The 14 films that contain gallium in the following table are characterised by their electron affinity, band gap and ionisation energy, each value being the result of a calculation with SCAN in VASP 6.6.1. Before these calculations were made, the structures had been relaxed with a different method, PBE.

| crystal | crystal structure | film | electron affinity (eV) | band gap (eV) | ionisation energy (eV) |
|---|---|---|---|---|---|
| GaIn4As5(100) | Imm2 | 4.3 Å | 3.6 | 1.680 | 5.3 |
| CsGaS2(001) | C2/c | 13.8 Å | 2.5 | 3.005 | 5.5 |
| Ga2O3(0001) | – | 9 Å, Ga at the surface | 4.1 | 3.172 | 7.2 |
| GaInSb2(11-20) | P3m1 | 9.1 Å | 3.9 | 0.997 | 4.9 |
| Ga5Bi2Sb3(110) | – | 11 Å, Bi at the surface | 4.0 | 0.297 | 4.3 |
| GaInAsP(11-20) | R3m | 10.3 Å | 4.1 | 1.157 | 5.2 |
| GaInN2(11-20) | – | 7 Å, Ga at the surface | 4.9 | 1.016 | 5.9 |
| GaPSe4(100) | I-4 | 12.0 Å | 4.5 | 1.597 | 6.1 |
| AlGa2As2P(010) | Imm2 | 4.0 Å | 3.5 | 1.999 | 5.5 |
| AlGa2As3(11-20) | P3m1 | 10.2 Å | 4.2 | 1.035 | 5.3 |
| GaSb(110) | – | 11 Å, Sb at the surface | 4.2 | 0.459 | 4.6 |
| GaAs(110) | zinc blende | 12.2 Å | 4.1 | 1.005 | 5.1 |
| MgAlGaO4(11-20) | R3m | 6.3 Å | 3.5 | 2.950 | 6.5 |
| ScGaN2(11-20) | P3m1 | 10.2 Å | 2.4 | 2.155 | 4.5 |

Among these crystals the ionisation energy is highest for Ga2O3(0001), at 7.2 eV, and lowest for Ga5Bi2Sb3(110), at 4.3 eV. The band gap broadly follows the ionisation energy, so that crystals whose ionisation energy is higher tend to have a band gap that is larger too. A departure from this tendency is seen for GaInN2(11-20) and ScGaN2(11-20). Of the two, GaInN2(11-20) has the higher ionisation energy, 5.9 eV compared with 4.5 eV, whereas its band gap, 1.016 eV, is smaller than the 2.155 eV of ScGaN2(11-20). A mean ionisation energy of 4.6 eV is found for the 3 crystals that contain antimony, and of 5.6 eV for the rest.